# Degree of spin polarisation near the Fermi level, density of states near the Fermi level and maximum atomic spin moment for a set of crystals that contain chromium

Below are degree of spin polarisation near the Fermi level, density of states near the Fermi level and maximum atomic spin moment of 8 crystals that contain chromium. They come from revPBE calculations run in GPAW. Before these calculations, the structures had been relaxed with PBE. The mean atomic mass comes directly from the formula, not from the calculations.

\begin{tabular}{lrrrrr}
\hline
crystal & structure & mean atomic mass (u) & degree of spin polarisation (\%) & DOS within 0.2 eV of the Fermi level (states/eV per atom) & max. spin moment of an atom (μB) \\
\hline
Cr2BiP & P-6m2 & 86.0 & 1.10 & 0.5 & 2.73 \\
MnCrP2 & P-3m1 & 42.2 & 7.09 & 0.6 & 1.61 \\
Hf2CrN3 & P-3m1 & 75.2 & 9.93 & 0.3 & 1.96 \\
Cr2AsP & P-6m2 & 52.5 & 25.05 & 0.6 & 2.18 \\
CrTlS2 & R3m & 80.1 & 52.96 & 0.4 & 2.67 \\
MnCrO4 & Cmmm & 28.5 & 75.73 & 0.3 & 2.49 \\
Sr2CrO4 & I4/mmm & 41.6 & 99.54 & 0.4 & 1.82 \\
Zn2CrTe3 & Imm2 & 94.3 & 100.00 & 0.4 & 3.40 \\
\hline
\end{tabular}

As a tendency, a higher mean atomic mass goes with a larger maximum atomic spin moment. MnCrP2 and MnCrO4 go against the tendency. The mean atomic mass is higher for MnCrP2, at 42.2 u against 28.5 u. Its maximum atomic spin moment is still smaller, at 1.61 μB against 2.49 μB. For the maximum atomic spin moment, MnCrP2 marks the low end of the table and Zn2CrTe3 the high end.